For 8 crystals that contain silicon, the densities of states near the Fermi level were computed with revPBE in PySCF 2.15.1, and the results appear in the table. The calculations started from structures that had already been relaxed with PBEsol. The average atomic mass came from the formula alone, not from the calculations.

```
crystal,structure,DOS within 0.2 eV of the Fermi level (states/eV per atom),mean atomic mass (u)
W2Si,I4/mcm,0.55,131.92
Ta2Si,I4/mcm,0.54,129.99
Hf2Si,I4/mcm,0.39,128.35
PtSi,Pnma,0.23,111.58
Mo2Si,I4/mcm,0.75,73.33
PdSi,Pnma,0.24,67.25
MoSiGe,I4mm,0.13,65.55
Si2GeSn,Pmm2,0.10,61.88
```

Where the mean atomic mass was higher, the density of states near the Fermi level was usually higher too. Not every pair followed this tendency. Ta2Si had the higher mean atomic mass (129.99 u against 73.33 u for Mo2Si), yet its density of states near the Fermi level was lower: 0.54 states/eV per atom against 0.75 states/eV per atom.